Calculated electron affinity and band gap for films with (110) faces that contain tellurium

For 10 films with (110) faces that contain tellurium, the table gives the electron affinity and band gap. These values come from calculations with HSE06, carried out in VASP. The structures used here were not relaxed with the same method. They had been relaxed earlier with PBEsol.

```
crystal          crystal structure                     film  electron affinity (eV)  band gap (eV)
CaCdTe2(110)                     –   9 Å, Cd at the surface                   4.989            0.8
InTe(110)                     C2/m                   16.6 Å                   4.902            0.5
HfPtSn2Te8(110)                  –  11 Å, Hf at the surface                   4.640            0.5
Ga2Cu2Te3S(110)                  –    8 Å, S at the surface                   3.754            1.8
CdTe(110)              zinc blende                   11.6 Å                   3.570            2.1
GaCuTe2(110)                 I-42d                    4.2 Å                   3.492            2.0
MgZnTe2(110)                     –  11 Å, Te at the surface                   3.165            2.8
ZnTe(110)              zinc blende                   10.7 Å                   3.101            2.5
CaTe(110)                rock salt                    8.9 Å                   2.415            2.4
BaSrTe2(110)                     –   9 Å, Ba at the surface                   2.118            2.3
```

There is an inverse tendency here: a larger band gap usually comes with a smaller electron affinity. The tendency does not always hold. For MgZnTe2(110) the band gap is 2.8 eV, for BaSrTe2(110) it is 2.3 eV. The electron affinity of MgZnTe2(110) is 3.165 eV, which is larger than the 2.118 eV of BaSrTe2(110).